Calculated density of states near the Fermi level, distance to the site's neighbours and change in volume per atom of point defects in crystals that contain silver

For 11 point defects in crystals that contain silver we calculated the density of states near the Fermi level, distance to the site's neighbours and change in volume per atom with PBEsol, using VASP, and collected the results in the table below.

| crystal | crystal structure | defect | DOS within 0.4 eV of the Fermi level (states/eV per atom) | mean distance to neighbours (Å) | change in volume (%) |
|---|---|---|---|---|---|
| AgAu | WC type | 8.33% Cd | 0.245 | 2.89 | 0.617 |
| CdAg | CsCl type | 6.25% Li | 0.255 | 2.85 | -0.463 |
| Ag3Au | Cu3Au type | Pt-doped, cell of 32 atoms | 0.256 | 2.85 | -0.542 |
| Ag | fcc | 12.5% Pt | 0.260 | 2.85 | -1.837 |
| Li3Ag3Sn2 | Pmmm | Au-doped, cell of 32 atoms | 0.298 | 2.92 | 0.153 |
| AlAg | P3m1 | Li-doped, cell of 32 atoms | 0.317 | 2.86 | -0.419 |
| SrAg2Si2 | I4/mmm | 25% Cu | 0.321 | 2.47 | -3.322 |
| LiAg3 | I4/mmm | 6.67% Ni | 0.327 | 2.75 | -2.428 |
| Al5Ag2 | R-3m | 20% Cd | 0.337 | 2.95 | 4.377 |
| Hf2Ag | I4/mmm | 25% Sc | 0.620 | 3.05 | 0.193 |
| Zr3Ag | P4/mmm | 8.33% Sc, −1% biaxial strain in the (001) plane | 1.250 | 3.07 | 0.298 |

As a rule, the change in volume per atom is larger where the distance to the site's neighbours is larger. This is a tendency, not a strict law. Compare Hf2Ag with 25% Sc with AgAu with 8.33% Cd. Although Hf2Ag with 25% Sc has the larger distance to the site's neighbours (3.05 Å, against 2.89 Å), its change in volume per atom of 0.193 % is smaller than the 0.617 % of AgAu with 8.33% Cd. Compare Zr3Ag with 8.33% Sc with Al5Ag2 with 20% Cd as well: Zr3Ag with 8.33% Sc has the larger distance to the site's neighbours of the two, 3.07 Å against 2.95 Å, and still its change in volume per atom, 0.298 %, is smaller than the 4.377 % found for Al5Ag2 with 20% Cd. Zr3Ag with 8.33% Sc has the largest distance to the site's neighbours in the table, at 3.07 Å. The smallest distance to the site's neighbours belongs to SrAg2Si2 with 25% Cu, at 2.47 Å.